## Table of crystals of three elements with maximum zone-centre phonon frequency without LO shift, shear modulus, bulk modulus and volume per atom

Here are 8 crystals of three elements with their maximum zone-centre phonon frequency without LO shift, shear modulus, bulk modulus and volume per atom. These values come from PET-MAD-S 1.6 calculations run in UPET.

| crystal | structure | max. phonon at Γ, no LO shift (cm⁻¹) | shear modulus (GPa) | bulk modulus (GPa) | volume per atom (Å³) |
|---|---|---|---|---|---|
| HfSi5N8 | I-4 | 985.7 | 93.20 | 240 | 10.5 |
| CsW2S6 | Fd-3m | 482.8 | 43.15 | 76 | 27.0 |
| CsRbH2 | R-3m | 716.6 | 9.94 | 11 | 29.3 |
| Hg4TeS3 | Cm | 263.3 | 12.59 | 47 | 28.3 |
| La3YC | Pm-3m | 162.9 | 18.66 | 36 | 30.3 |
| AlRe2B2 | Cmmm | 776.5 | 153.84 | 318 | 10.5 |
| TiAl2Rh | P-6m2 | 350.0 | 54.29 | 125 | 15.3 |
| ZrPdPb2 | P4/nmm | 146.5 | 24.32 | 71 | 22.5 |

As a rough rule, crystals with a higher bulk modulus here tend to have a smaller volume per atom, though not in every case. Compare CsW2S6 with ZrPdPb2. Although CsW2S6 has the higher bulk modulus, 76 GPa against 71 GPa, its volume per atom of 27.0 Å³ is larger than that of ZrPdPb2, 22.5 Å³.